For this exercise we took 9 crystals of space group P6/mmm that contain indium and calculated their density and mean nearest-neighbour distance with PBEsol, using GPAW 26.7.0. The results are in the table. We did not calculate the mean atomic mass. It came straight from the formula of each crystal.

```
crystal   density (g/cm³)  mean nearest-neighbour distance (Å)  mean atomic mass (u)
In                    7.3                                3.092                   115
SrIn2                 6.1                                3.092                   106
In2Ni3Au             10.2                                2.579                   100
KIn9Co2               7.2                                2.763                    99
KIn9Ni2               7.1                                2.784                    99
RbIn3Se2              5.8                                3.125                    98
InNi                  8.6                                2.604                    87
YIn3Si2               5.9                                2.958                    82
InCu2                 9.2                                2.570                    81
```

The density was highest for In2Ni3Au at 10.2 g/cm³ and lowest for RbIn3Se2 at 5.8 g/cm³. When we sorted the crystals by mean nearest-neighbour distance, the density mostly went the other way: where the mean nearest-neighbour distance was larger, the density was usually lower. Not all crystals followed this. Compared with KIn9Ni2, In had a larger mean nearest-neighbour distance, 3.092 Å against 2.784 Å, and still a higher density, 7.3 g/cm³ against 7.1 g/cm³.